**Crystals of space group Amm2: minimum optical phonon frequency, Poisson's ratio and maximum zone-centre phonon frequency without LO shift**

Listed here are 17 crystals of space group Amm2 together with their minimum optical phonon frequency, Poisson's ratio and maximum zone-centre phonon frequency without LO shift. The calculations used MACE-MPA-0 as implemented in MACE. The mean atomic mass is not a calculated result. It follows from the formula.

```
crystal       min. optical phonon at Γ (cm⁻¹)  Poisson's ratio  mean atomic mass (u)  max. phonon at Γ, no LO shift (cm⁻¹)
La2Al4Ag3Au3                               27             0.30                108.36                                 318.6
SrHf2PbS6                                  20             0.29                 84.42                                 383.3
NbWSi2Ge2                                 128             0.21                 79.70                                 330.4
PdWMoSi3                                   70             0.34                 78.41                                 305.9
TiWMoSi3                                   97             0.28                 68.65                                 377.8
BaSrHf2O6                                  54             0.26                 67.79                                 705.0
TlSn2SbO6                                  53             0.30                 65.96                                 636.2
WMo4C5                                    126             0.31                 62.77                                 584.6
Al3NiCuRu                                 103             0.32                 50.71                                 350.6
La2TiFeO6                                  31             0.36                 47.75                                 717.9
Zn7CdO8                                    57             0.36                 43.63                                 521.1
SrCaRu2O6                                 104             0.31                 42.58                                 551.6
Zn7CuO8                                    70             0.37                 40.57                                 514.8
Cd2SeSO8                                   53             0.31                 38.65                                1088.3
TiCrH                                     159             0.34                 33.62                                1589.4
Ca3Ti2SnO9                                117             0.35                 31.91                                 836.3
Mg2ZnCuO4                                  60             0.38                 30.19                                 550.7
```

As a rule, the entries with a higher mean atomic mass are those with a lower Poisson's ratio. La2TiFeO6 and Cd2SeSO8 go against this: La2TiFeO6 has the higher mean atomic mass of the two (47.75 u against 38.65 u), yet its Poisson's ratio is higher, 0.36 against 0.31. Split by whether they contain zinc, the crystals differ in mean Poisson's ratio: 0.37 for those 3, 0.31 for the others.